The following table summarizes the net spin moment per atom and volume per atom of 9 crystals of three elements, as calculated with VASP 6.6.1 at the PBE+U level. No calculation is involved in the mean atomic mass, which is fixed by the formula of each compound.

```
crystal     structure  net moment per atom (μB)  volume per atom (Å³)  mean atomic mass (u)
Eu6Pd6Si17      I-42m                      0.48                 20.05                 69.92
Gd2MoC2          Pnma                      2.87                 17.71                 86.89
GdGa9Co2       P6/mmm                      0.65                 17.16                 75.22
MnAs3O9           P-1                      0.31                 16.66                 32.59
MnCr5O12           C2                      0.72                 13.50                 28.16
Sc2MnO4        P4/ncc                      0.54                 11.74                 29.84
Mn5CoO8          C2/m                      0.14                 11.54                 32.97
Mn3Cr3O8          P-1                      0.07                 11.40                 32.06
Li2MnF5          C2/c                      0.00                 11.09                 20.48
```

The smallest volume per atom is obtained for Li2MnF5, with 11.09 Å³, and the largest for Eu6Pd6Si17, with 20.05 Å³. A higher mean atomic mass is generally accompanied by a larger volume per atom, although the trend is not strict.

An exception is found for Mn5CoO8 and MnCr5O12. The mean atomic mass of Mn5CoO8 is higher (32.97 u against 28.16 u), yet its volume per atom is smaller (11.54 Å³ against 13.50 Å³). The 6 crystals that contain manganese have a mean volume per atom of 12.65 Å³, compared with 18.31 Å³ for the others. For MnAs3O9 and Mn3Cr3O8, the mean atomic mass is practically identical, at 32.59 u and 32.06 u, whereas the volume per atom differs markedly, at 16.66 Å³ and 11.40 Å³.